### Notes on films with (0001) faces: net spin moment per atom and density of states near the Fermi level

Calculations with PBEsol in VASP 6.6.1 give the net spin moment per atom and density of states near the Fermi level of 14 films with (0001) faces. The table collects the results.

```json
[
  {"crystal": "Fe2Co3(0001)", "crystal structure": "–", "film": "10 Å, Fe at the surface", "net moment per atom (μB)": 1.884, "DOS within 0.2 eV of the Fermi level (states/eV per atom)": 1.14},
  {"crystal": "Ti20Al9Ga6(0001)", "crystal structure": "–", "film": "11 Å, Ga at the surface", "net moment per atom (μB)": 0.063, "DOS within 0.2 eV of the Fermi level (states/eV per atom)": 0.95},
  {"crystal": "Co2Ni(0001)", "crystal structure": "CdI2 type", "film": "18.0 Å", "net moment per atom (μB)": 1.302, "DOS within 0.2 eV of the Fermi level (states/eV per atom)": 1.10},
  {"crystal": "VGe2(0001)", "crystal structure": "P6_222", "film": "6.6 Å", "net moment per atom (μB)": 0.275, "DOS within 0.2 eV of the Fermi level (states/eV per atom)": 0.94},
  {"crystal": "NiPt2(0001)", "crystal structure": "CdI2 type", "film": "12.9 Å", "net moment per atom (μB)": 0.502, "DOS within 0.2 eV of the Fermi level (states/eV per atom)": 1.51},
  {"crystal": "FeCoPd(0001)", "crystal structure": "–", "film": "12 Å, Pd at the surface", "net moment per atom (μB)": 1.506, "DOS within 0.2 eV of the Fermi level (states/eV per atom)": 0.89},
  {"crystal": "VSi2(0001)", "crystal structure": "–", "film": "10 Å, V at the surface", "net moment per atom (μB)": 0.190, "DOS within 0.2 eV of the Fermi level (states/eV per atom)": 0.66},
  {"crystal": "Co(0001)", "crystal structure": "–", "film": "8 Å, Co at the surface", "net moment per atom (μB)": 1.649, "DOS within 0.2 eV of the Fermi level (states/eV per atom)": 0.82},
  {"crystal": "GaFe3(0001)", "crystal structure": "P6_3/mmc", "film": "8.2 Å", "net moment per atom (μB)": 1.741, "DOS within 0.2 eV of the Fermi level (states/eV per atom)": 0.83},
  {"crystal": "Mn3Sn(0001)", "crystal structure": "–", "film": "8 Å, Mn at the surface", "net moment per atom (μB)": 1.617, "DOS within 0.2 eV of the Fermi level (states/eV per atom)": 1.13},
  {"crystal": "Co3Ni2(0001)", "crystal structure": "–", "film": "10 Å, Ni at the surface", "net moment per atom (μB)": 1.240, "DOS within 0.2 eV of the Fermi level (states/eV per atom)": 1.22},
  {"crystal": "Fe3Ni2(0001)", "crystal structure": "R-3m", "film": "4.0 Å", "net moment per atom (μB)": 1.962, "DOS within 0.2 eV of the Fermi level (states/eV per atom)": 1.15},
  {"crystal": "CrSn2(0001)", "crystal structure": "P6_222", "film": "9.9 Å", "net moment per atom (μB)": 0.968, "DOS within 0.2 eV of the Fermi level (states/eV per atom)": 0.80},
  {"crystal": "TaCo3(0001)", "crystal structure": "–", "film": "10 Å, Co at the surface", "net moment per atom (μB)": 0.533, "DOS within 0.2 eV of the Fermi level (states/eV per atom)": 0.91}
]
```

The table gives no sign of a clear link between the density of states near the Fermi level and the net spin moment per atom.